I used FLEUR with PW91 to calculate the densities of states near the Fermi level of the 9 crystals that contain strontium in this table. Before these calculations I had relaxed all crystal structures with PBE. The mean atomic mass in the table is not a calculated result. It follows from the formula.

| crystal | DOS within 0.2 eV of the Fermi level (states/eV per atom) | mean atomic mass (u) |
|---|---|---|
| SrPb (Cmcm) | 0.44 | 147.41 |
| SrMnPb2 (I4/mmm) | 0.79 | 139.24 |
| NaSrInHg (P4/nmm) | 0.64 | 106.50 |
| SrHgN (P4_2/mmc) | 0.30 | 100.74 |
| Sr2HfTaO6 (P4/mmm) | 0.21 | 63.07 |
| Sr2RuSnO6 (Fm-3m) | 0.44 | 49.10 |
| SrMoO3 (cubic perovskite) | 0.38 | 46.31 |
| SrNbO3 (cubic perovskite) | 0.25 | 45.70 |
| Sr2ZrNbO6 (P4/mmm) | 0.23 | 45.54 |

As a rule in this table, a higher mean atomic mass goes together with a higher density of states near the Fermi level. An exception is SrHgN: its mean atomic mass is higher than that of Sr2RuSnO6 (100.74 u against 49.10 u), yet its density of states near the Fermi level is lower (0.30 states/eV per atom against 0.44 states/eV per atom).

I see the same break in the pattern for Sr2HfTaO6 compared with SrMoO3. Sr2HfTaO6 has a higher mean atomic mass, 63.07 u to 46.31 u, while its density of states near the Fermi level (0.21 states/eV per atom) is lower than that of SrMoO3 (0.38 states/eV per atom). I split the table: the 5 crystals that contain oxygen average 0.30 states/eV per atom in density of states near the Fermi level, the remaining ones 0.54 states/eV per atom.